### Calculated Poisson's ratio, shear modulus and formation energy: crystals that contain bromine

Calculated Poisson's ratio, shear modulus and formation energy of 11 crystals that contain bromine are given below. Method: PBE+D3(BJ). Program: VASP 6.6.1.

```
crystal            Poisson's ratio  shear modulus (GPa)  formation energy (eV/atom)
TiPBr (P3m1)                  0.21                26.31                      -0.883
ZrBrN (Pmmn)                  0.21                28.33                      -1.784
Bi3SbBr4O4 (I4mm)             0.24                25.68                      -1.291
Bi4Br3ClO4 (I4mm)             0.24                26.65                      -1.334
GaAuBr4 (C2/m)                0.27                 7.40                      -0.633
LuScBr2O2 (P4mm)              0.28                21.20                      -2.997
BiBr3 (C2/m)                  0.29                 5.30                      -0.973
AgAsBr4 (C2/m)                0.30                 7.94                      -0.556
In2PBr (R3m)                  0.32                 8.73                      -0.229
Au4BrCl3 (Imm2)               0.42                 3.35                      -0.189
Au2BrCl (I-4m2)               0.42                 3.05                      -0.180
```

Formation energy ranges from -2.997 eV/atom for LuScBr2O2 to -0.180 eV/atom for Au2BrCl. The table shows a tendency toward a lower formation energy in crystals with a higher shear modulus. Against the tendency: shear modulus 8.73 GPa for In2PBr and 5.30 GPa for BiBr3, formation energy -0.229 eV/atom and -0.973 eV/atom. The formation energy of In2PBr is thus higher despite its higher shear modulus.